This table gives computed effective hole mass and band gap for 7 crystals of space group C2 that contain antimony. The calculations used r2SCAN as implemented in VASP. We used structures relaxed previously with PBE. We list the mean atomic mass for reference. It derives from the formula, not from the calculations.

```
crystal      mean atomic mass (u)  hole mass (mₑ)  band gap (eV)
BiSbTe3                       143            0.44            0.5
Al3Ga2InSb6                    89            0.11            0.7
Al3GaIn2Sb6                    93            0.11            0.8
BiSbSe3                       114            0.63            1.0
Na2BiSbO4                      55            1.05            1.5
BiSbS3                         85            1.03            1.5
Cs2BiSbO4                      83            3.37            2.6
```

In most cases, the crystals with a larger band gap also have a larger effective hole mass. Compare Al3GaIn2Sb6 with BiSbTe3. The band gap is larger for Al3GaIn2Sb6 (0.8 eV against 0.5 eV). The effective hole mass is smaller for Al3GaIn2Sb6 (0.11 mₑ against 0.44 mₑ). The band gap decreases monotonically in BiSbS3 1.5 eV, BiSbSe3 1.0 eV, BiSbTe3 0.5 eV, where one element goes down its group. Among these crystals, the band gap is largest for Cs2BiSbO4 (2.6 eV). It is smallest for BiSbTe3 (0.5 eV).